### Calculated defect formation energy, maximum shift of a host atom and outward shift of the neighbours for oxygen vacancies

This table records the defect formation energy, maximum shift of a host atom and outward shift of the neighbours obtained for 12 oxygen vacancies. All values were calculated with MACE-MPA-0+D3(BJ) in MACE.

```
crystal     crystal structure                                                                              defect  defect formation energy (eV)  max. shift of a host atom (Å)  mean outward shift of neighbours (Å)
MgZnO2                    R3m                                 O vacancy (next to 1 Mg and 3 Zn), cell of 27 atoms                          4.88                           0.30                                  -0.2
MgZn2O3                    R3                                           O vacancy (site 1 of 4), cell of 23 atoms                          4.85                           0.26                                  -0.2
SnO2                     Cmmm  O vacancy (site 1 of 2), −2.4% biaxial strain in the (110) plane, cell of 23 atoms                          4.52                           0.16                                  -0.1
In2O3                     R3m                                           O vacancy (site 2 of 3), cell of 34 atoms                          3.61                           0.81                                  -0.1
SiGeO4                   Cmmm                                 O vacancy (next to 2 Ge and 1 Si), cell of 23 atoms                          5.43                           0.16                                  -0.1
SiGe3O8                    P2                                           O vacancy (site 3 of 4), cell of 23 atoms                          4.79                           0.33                                   0.0
ZrO2                   Pca2_1                                           O vacancy (3-fold site), cell of 23 atoms                          6.10                           0.11                                   0.1
MgSb2O6              P4_2/mnm                                           O vacancy (site 2 of 2), cell of 35 atoms                          4.17                           0.20                                   0.1
ZrHfO4                  I-4m2                                 O vacancy (next to 1 Hf and 2 Zr), cell of 29 atoms                          6.18                           0.13                                   0.1
Sc2TaNbO8                  P2                                           O vacancy (site 3 of 4), cell of 23 atoms                          6.54                           0.16                                   0.1
ZrHf2SnO8                Pmmm                                          O vacancy (next to 3 Hf), cell of 23 atoms                          6.06                           0.19                                   0.1
BaSr2Ti3O9              P-3m1                                           O vacancy (site 2 of 2), cell of 29 atoms                          5.26                           0.17                                   0.2
```

As a tendency, the defect formation energy was lower for crystals with a larger maximum shift of a host atom. The O vacancy in MgZnO2 and the O vacancy in SnO2 did not follow this tendency. The O vacancy in MgZnO2 had the larger maximum shift of a host atom of the two (0.30 Å against 0.16 Å), but its defect formation energy of 4.88 eV was higher than the 4.52 eV of the O vacancy in SnO2. The largest maximum shift of a host atom was found for the O vacancy in In2O3, at 0.81 Å. The smallest maximum shift of a host atom belonged to the O vacancy in ZrO2, at 0.11 Å.

Defect energies were given for neutral defects, with atoms exchanged with the pure elements.